# Calculated surface energy, density of states near the Fermi level and work function of films with (001) faces

This table collects the calculated surface energy, density of states near the Fermi level and work function of 10 films with (001) faces. All values come from PBEsol calculations carried out in Quantum ESPRESSO 7.5.

```
crystal        crystal structure    film  surface energy (J/m²)  DOS within 0.2 eV of the Fermi level (states/eV per atom)  work function (eV)
CoSb2(001)                P2_1/c   8.6 Å                    1.0                                                        0.6                 4.5
ZrNb2CN2(001)             I4/mmm  13.3 Å                    1.3                                                        0.4                 3.1
PdSi(001)                   Pnma  12.2 Å                    1.8                                                        0.4                 4.6
TiSi2(001)                  Cmcm  10.7 Å                    1.8                                                        0.3                 4.5
ZrNbP(001)                  Pnma   8.2 Å                    2.3                                                        0.6                 4.1
NiB(001)                    Cmcm   7.4 Å                    2.8                                                        0.3                 5.3
Ta(001)                      bcc   6.6 Å                    3.0                                                        1.3                 3.9
VNi2(001)                   Immm  18.8 Å                    3.1                                                        1.0                 5.0
WMo(001)                    Pmmm  15.6 Å                    3.3                                                        0.7                 4.7
PtRu2(001)                  Immm   8.2 Å                    3.6                                                        1.6                 4.4
```

The values of surface energy span the interval between CoSb2(001), with 1.0 J/m², and PtRu2(001), with 3.6 J/m². Where the density of states near the Fermi level is higher, the surface energy is generally higher too.

The tendency does not hold for CoSb2(001) and NiB(001). Here the crystal with the higher density of states near the Fermi level, CoSb2(001) (0.6 states/eV per atom against 0.3 states/eV per atom), has the lower surface energy (1.0 J/m² against 2.8 J/m²). The comparison of Ta(001) with WMo(001) gives a further exception. The density of states near the Fermi level is 1.3 states/eV per atom for Ta(001) and 0.7 states/eV per atom for WMo(001), so Ta(001) has the higher density of states near the Fermi level, yet its surface energy of 3.0 J/m² is lower than the value of 3.3 J/m² for WMo(001).